**Crystals that contain oxygen: maximum zone-centre phonon frequency without LO shift, effective electron mass, effective hole mass and formation energy**

Listed below are the maximum zone-centre phonon frequency without LO shift, effective electron mass, effective hole mass and formation energy of 8 crystals that contain oxygen, as calculated with PBEsol+D3(BJ) in SIESTA 5.4.2.

```
crystal,"max. phonon at Γ, no LO shift (cm⁻¹)",electron mass (mₑ),hole mass (mₑ),formation energy (eV/atom)
BaCaC2O6 (R-3m),1475.32,0.7,2.117,-2.41
BaZnC2O6 (R-3m),1433.69,0.7,1.742,-1.94
BaCdC2O6 (R-3m),1429.26,0.6,1.927,-1.88
Li4SO (P-43m),764.09,0.4,1.786,-1.41
Li3SbO4 (P-43m),728.61,0.8,4.828,-1.36
ZnSnO3 (R32),642.64,0.2,1.631,-1.65
Ca2MgO3 (P-3m1),576.49,0.6,0.879,-3.16
Ba2MgO3 (P-3m1),490.34,0.5,0.986,-2.66
```

At the top end of the maximum zone-centre phonon frequency without LO shift range stands BaCaC2O6 with 1475.32 cm⁻¹. The bottom end is Ba2MgO3 with 490.34 cm⁻¹. Crystals with a larger effective hole mass mostly have a higher maximum zone-centre phonon frequency without LO shift as well, though the rule does not hold for every pair. Against this tendency, Li3SbO4 has a larger effective hole mass than BaZnC2O6 (4.828 mₑ against 1.742 mₑ) but a lower maximum zone-centre phonon frequency without LO shift (728.61 cm⁻¹ against 1433.69 cm⁻¹). A mean maximum zone-centre phonon frequency without LO shift of 1446.09 cm⁻¹ is found for the 3 crystals that contain carbon, and one of 640.43 cm⁻¹ for all others.